### A look at density and lattice parameter a in crystals of the NiAs type

The table below gathers 10 crystals of the NiAs type and gives their density and lattice parameter a, all calculated with vdW-DF-cx in SIESTA.

| crystal | density (g/cm³) | a (Å) |
|---|---|---|
| NbS | 6.761 | 3.265 |
| NbN | 8.386 | 2.968 |
| MoN | 9.185 | 2.845 |
| GeSe | 5.387 | 3.927 |
| ZnS | 5.000 | 3.584 |
| HfS | 10.488 | 3.306 |
| GaS | 4.581 | 3.616 |
| AlCu | 5.560 | 2.755 |
| PtTe | 12.064 | 4.288 |
| CuSn | 8.028 | 4.169 |

Knowing the density of a crystal here says little about its lattice parameter a, as the two do not follow each other in any clear way. The lattice parameter a spans a range from 2.755 Å for AlCu up to 4.288 Å for PtTe.